The table below lists mean nearest-neighbour distance, minimum direct gap and formation energy for 13 crystals of space group R-3m that contain sulfur, all calculated at the r2SCAN level with VASP 6.6.1.

```
crystal   mean nearest-neighbour distance (Å)  minimum direct gap (eV)  formation energy (eV/atom)
AgSbS2                                   2.77                     1.10                     -0.2036
GaAuS2                                   2.33                     1.78                     -0.5036
Pb4TeS3                                  3.03                     0.81                     -0.6175
SnPb4S5                                  2.96                     0.43                     -0.6177
Pb5Se2S3                                 3.02                     0.67                     -0.6756
NaPt2S3                                  2.46                     1.21                     -0.7400
ZrSn3S8                                  2.58                     1.09                     -0.7713
MgHgS2                                   2.39                     2.33                     -0.8842
Sn2SO3                                   2.18                     2.37                     -1.3553
YCuS2                                    2.27                     2.60                     -1.5376
KLuS2                                    2.82                     3.58                     -2.1464
RbYS2                                    2.91                     3.40                     -2.1776
KYS2                                     2.87                     3.47                     -2.2045
```

Where the formation energy is higher, the minimum direct gap is usually smaller. Against this trend, AgSbS2 has a higher formation energy than SnPb4S5 (-0.2036 eV/atom and -0.6177 eV/atom), but its minimum direct gap of 1.10 eV is larger than the 0.43 eV of SnPb4S5. In the comparison of GaAuS2 with Pb5Se2S3, we found a further exception. Here GaAuS2 has the higher formation energy (-0.5036 eV/atom versus -0.6756 eV/atom for Pb5Se2S3), and still its minimum direct gap is larger (1.78 eV versus 0.67 eV). At -0.2036 eV/atom, the formation energy of AgSbS2 is the highest in the set, while KYS2 comes lowest with -2.2045 eV/atom.